The values in this table come from PBE calculations in VASP and cover the volume per atom and density of 18 crystals of space group P2_13. We take the mean atomic mass from the formula, not from the calculations.

```
crystal,mean atomic mass (u),volume per atom (Å³),density (g/cm³)
MnSi,42,11.51,5.99
SrOs,139,23.81,9.69
MgB,18,13.12,2.22
Ge,73,19.97,6.04
CaZr,66,28.86,3.78
AlPt,111,14.84,12.42
BeCd,61,15.28,6.60
Zn,65,15.22,7.13
FeSi,42,11.00,6.33
WSb,153,18.99,13.36
CoGe,66,12.46,8.77
MoS,64,15.27,6.96
MgPt,110,16.47,11.06
RuBi,155,19.91,12.93
RuSi,65,13.28,8.07
Sn,119,28.19,6.99
Ga,70,18.70,6.19
BO,13,11.64,1.91
```

A higher density tends to go with a higher mean atomic mass in this table. Counter to this tendency, the mean atomic mass of BeCd (61 u) is lower than that of CaZr (66 u), even though the density of BeCd is higher (6.60 g/cm³ vs 3.78 g/cm³).

Density equals the mean atomic mass over the volume per atom. For CaZr the volume per atom is 28.86 Å³, for BeCd it is 15.28 Å³, and this gap is large enough that CaZr ends up less dense despite its heavier atoms. Zn and Ge also depart from the tendency: Zn has the higher density (7.13 g/cm³ against 6.04 g/cm³), yet its mean atomic mass is lower (65 u against 73 u). Although Ge has the heavier atoms, it has the lower density. The reason is the volume per atom: 19.97 Å³ for Ge against 15.22 Å³ for Zn. The extra room more than offsets the extra mass. Of all entries, WSb reaches the highest density (13.36 g/cm³), while BO shows the lowest (1.91 g/cm³).